Calculated distance to the site's neighbours and substitution energy of bromine-doped crystals that contain sulfur

In a series of UPET 0.3.1 calculations with PET-OMAD-S, the distance to the site's neighbours and substitution energy were determined for 11 bromine-doped crystals that contain sulfur, and the table summarizes the outcome.

| crystal | crystal structure | defect | mean distance to neighbours (Å) | substitution energy (eV) |
|---|---|---|---|---|
| V5S4 | I4/m | Br-doped, cell of 27 atoms | 2.539 | 2.227 |
| Pt3Bi2S2 | I2_13 | Br-doped, cell of 28 atoms | 2.554 | 0.835 |
| WS2 | – | Br-doped, sheet, cell of 36 atoms | 2.587 | 1.260 |
| Cu3AsS4 | Pmn2_1 | Br-doped, cell of 32 atoms | 2.592 | 0.077 |
| ZnS | zinc blende | Br-doped, cell of 32 atoms | 2.614 | 1.006 |
| LaMo6S8 | R-3 | Br-doped, cell of 30 atoms | 2.653 | 0.926 |
| Zn2SeS | P-4m2 | Br-doped, cell of 32 atoms | 2.654 | 0.808 |
| Zn5CdS6 | P3m1 | Br-doped, cell of 36 atoms | 2.719 | 0.929 |
| CdZnS2 | P3m1 | Br-doped, cell of 36 atoms | 2.740 | 0.534 |
| ZnHgS2 | P6_3mc | Br-doped, cell of 32 atoms | 2.775 | 0.186 |
| PbS | rock salt | Br-doped, cell of 32 atoms | 3.122 | -0.099 |

The calculated distance to the site's neighbours reaches its largest value for Br-doped PbS, namely 3.122 Å, and its smallest for Br-doped V5S4, namely 2.539 Å. Crystals with a higher substitution energy tend to have a smaller distance to the site's neighbours, although the trend is not strict. Not all crystals follow the trend, as Br-doped Zn5CdS6 and Br-doped Cu3AsS4 show. The substitution energy is higher for Br-doped Zn5CdS6 (0.929 eV versus 0.077 eV), but the distance to the site's neighbours of Br-doped Zn5CdS6, 2.719 Å, is larger than that of Br-doped Cu3AsS4, 2.592 Å. In the results for Br-doped ZnS and Br-doped Pt3Bi2S2, the expected ordering is broken once more, as the distance to the site's neighbours of Br-doped ZnS, 2.614 Å, is larger than the 2.554 Å of Br-doped Pt3Bi2S2, even though Br-doped ZnS has the higher substitution energy, with 1.006 eV compared with 0.835 eV. The defects carry no charge, and their energies assume that atoms are exchanged with the pure elements.